Density, Young's modulus and mean nearest-neighbour distance for crystals of four elements

The table below lists the density, Young's modulus and mean nearest-neighbour distance of 10 crystals of four elements, calculated with SevenNet-0 in SevenNet 0.13.0.

```
crystal,density (g/cm³),Young's modulus (GPa),mean nearest-neighbour distance (Å)
Cd4TeSeS2 (P1),5.1,32.0,2.6247
MgZnCd2O4 (P4/mmm),6.5,133.5,2.2922
Ba3Ti2TaO9 (P-3m1),6.8,201.2,2.1854
Mg2ZnCd3S6 (P2/m),4.5,58.7,2.5338
ScGa2InN4 (P-42m),5.5,157.8,2.0335
SrCaPd8Sn4 (I422),8.4,48.6,2.7945
MgGa2Te2Se2 (C2),4.7,30.6,2.5402
Li4HgGeO4 (C2/m),5.4,95.2,1.9447
Mg2SiSnP4 (I-4),2.8,67.1,2.3797
BaSrGe2O6 (P4/mmm),6.4,243.9,2.1092
```

- On the whole, the mean nearest-neighbour distance runs against the Young's modulus, with a higher Young's modulus usually accompanied by a smaller mean nearest-neighbour distance.
- One case against the tendency: Ba3Ti2TaO9, with a higher Young's modulus than Li4HgGeO4 (201.2 GPa against 95.2 GPa), has a mean nearest-neighbour distance of 2.1854 Å, which is larger than the 1.9447 Å of Li4HgGeO4.
- Among these crystals, the highest Young's modulus belongs to BaSrGe2O6, at 243.9 GPa, and the lowest to MgGa2Te2Se2, at 30.6 GPa.
- The 4 crystals that contain oxygen have a mean Young's modulus of 168.4 GPa, while the others average 65.8 GPa.